### Calculated mean nearest-neighbour distance and surface energy for films with (110) faces

Here are 6 films with (110) faces, and for each one we've got the mean nearest-neighbour distance and surface energy, computed with PBEsol using GPAW.

```
crystal       crystal structure   film  mean nearest-neighbour distance (Å)  surface energy (J/m²)
TaNbC2(110)              P4/mmm  4.5 Å                                2.130                    2.0
ScS(110)              rock salt  5.5 Å                                2.501                    1.1
HfOs(110)             CsCl type  4.6 Å                                2.657                    2.6
AlIr(110)             CsCl type  4.2 Å                                2.583                    2.4
AlP(110)            zinc blende  9.7 Å                                2.346                    1.0
GeSnTe2(110)             P4/mmm  6.1 Å                                2.779                    0.2
```

Between mean nearest-neighbour distance and surface energy there's no clear relation in this table. GeSnTe2(110) has the largest mean nearest-neighbour distance here, 2.779 Å. At the other end is TaNbC2(110), with 2.130 Å.